### Exercise: band gaps of crystals of space group Amm2

Below are 8 crystals of space group Amm2. Their band gaps were computed at the PBEsol+D3(BJ) level with GPAW 26.7.0. Before these calculations, all structures had been relaxed with PBEsol. One column is not a calculated result. The mean atomic mass follows from the formula of each crystal.

\begin{tabular}{lrr}
\hline
crystal & band gap (eV) & mean atomic mass (u) \\
\hline
Ga4SbN3 & 0.00 & 55 \\
AlGaB2N4 & 2.98 & 22 \\
Ga3AlN4 & 2.28 & 37 \\
AlGa2BN4 & 2.48 & 29 \\
Ga4SbAs3 & 0.00 & 78 \\
NaLiMg2F6 & 6.92 & 19 \\
Ca4SbPO & 1.00 & 47 \\
AlB3N4 & 3.04 & 14 \\
\hline
\end{tabular}

Compare any two crystals in the table. In most cases, the one with the higher mean atomic mass has the smaller band gap. An example against the trend is NaLiMg2F6 compared with AlB3N4. With 19 u against 14 u, NaLiMg2F6 has the higher mean atomic mass. Its band gap, however, is larger: 6.92 eV against 3.04 eV. Consider only the 3 crystals that contain antimony. Their mean band gap comes to 0.33 eV. The remaining crystals give a mean of 3.54 eV.